We calculated the density of states near the Fermi level and mean nearest-neighbour distance for 6 crystals that contain tungsten with r2SCAN in VASP 6.6.1, and the results are listed below.

| crystal | structure | DOS within 0.2 eV of the Fermi level (states/eV per atom) | mean nearest-neighbour distance (Å) |
|---|---|---|---|
| TaAlW5Mo | R3m | 0.62 | 2.7165 |
| W3SnC | Pm-3m | 0.51 | 2.2725 |
| Nb2W3 | Fmmm | 0.51 | 2.7524 |
| Ta3WN2 | Imm2 | 0.37 | 2.1585 |
| Sr2FeWO6 | Fm-3m | 0.18 | 2.1183 |
| VW3MoC4N | Cm | 0.15 | 2.1618 |

The largest mean nearest-neighbour distance belongs to Nb2W3 (2.7524 Å), and the smallest to Sr2FeWO6 (2.1183 Å). There is a tendency here: a higher density of states near the Fermi level usually goes along with a larger mean nearest-neighbour distance. The trend is not followed by TaAlW5Mo and Nb2W3. The density of states near the Fermi level of TaAlW5Mo is higher (0.62 states/eV per atom, against 0.51 states/eV per atom for Nb2W3), while the mean nearest-neighbour distance of TaAlW5Mo, at 2.7165 Å, is smaller than the 2.7524 Å of Nb2W3.